Below are 11 point defects in crystals that contain sulfur with their change in volume per atom, substitution energy and distance to the site's neighbours. All values are calculated: PBEsol, run in VASP.

```json
[
  {"crystal": "ZrSiS", "crystal structure": "P4/nmm", "defect": "O-doped, cell of 24 atoms", "change in volume (%)": -2.086, "substitution energy (eV)": -0.9, "mean distance to neighbours (Å)": 2.551},
  {"crystal": "ReTeS", "crystal structure": "F-43m", "defect": "Fe-doped, cell of 24 atoms", "change in volume (%)": -1.083, "substitution energy (eV)": 0.5, "mean distance to neighbours (Å)": 2.215},
  {"crystal": "NiS2", "crystal structure": "Pa-3", "defect": "Co-doped, cell of 24 atoms", "change in volume (%)": -0.895, "substitution energy (eV)": -0.4, "mean distance to neighbours (Å)": 2.265},
  {"crystal": "Co9S8", "crystal structure": "Fm-3m", "defect": "O-doped, cell of 34 atoms", "change in volume (%)": -0.710, "substitution energy (eV)": 1.0, "mean distance to neighbours (Å)": 2.104},
  {"crystal": "CdS", "crystal structure": "I4/mmm", "defect": "Al-doped, +3% biaxial strain in the (001) plane, cell of 32 atoms", "change in volume (%)": -0.690, "substitution energy (eV)": -1.0, "mean distance to neighbours (Å)": 2.507},
  {"crystal": "Hg4Te3S", "crystal structure": "I-42m", "defect": "P-doped, cell of 32 atoms", "change in volume (%)": -0.579, "substitution energy (eV)": 0.8, "mean distance to neighbours (Å)": 2.463},
  {"crystal": "AlTlS2", "crystal structure": "P6_3/mmc", "defect": "Mn-doped, cell of 32 atoms", "change in volume (%)": -0.267, "substitution energy (eV)": 1.6, "mean distance to neighbours (Å)": 2.409},
  {"crystal": "CdZnS2", "crystal structure": "R3m", "defect": "Ga-doped, cell of 28 atoms", "change in volume (%)": 1.586, "substitution energy (eV)": 1.2, "mean distance to neighbours (Å)": 2.429},
  {"crystal": "Co2NiS4", "crystal structure": "spinel", "defect": "Ge-doped, cell of 28 atoms", "change in volume (%)": 2.677, "substitution energy (eV)": 0.9, "mean distance to neighbours (Å)": 2.364},
  {"crystal": "AlAgS2", "crystal structure": "I-42d", "defect": "Pb-doped, cell of 32 atoms", "change in volume (%)": 3.248, "substitution energy (eV)": 3.0, "mean distance to neighbours (Å)": 2.652},
  {"crystal": "Na2SO4", "crystal structure": "Fddd", "defect": "Cd-doped, cell of 28 atoms", "change in volume (%)": 3.361, "substitution energy (eV)": 3.8, "mean distance to neighbours (Å)": 2.600}
]
```

The change in volume per atom ranges from -2.086 % for O-doped ZrSiS to 3.361 % for Cd-doped Na2SO4. The substitution energy and the change in volume per atom tend to rise together in this table. Compare Fe-doped ReTeS and Al-doped CdS. The substitution energy of Fe-doped ReTeS is higher (0.5 eV against -1.0 eV), but its change in volume per atom, -1.083 %, is smaller than that of Al-doped CdS, -0.690 %. I treat the defects as neutral and take the pure elements as the source and sink of atoms.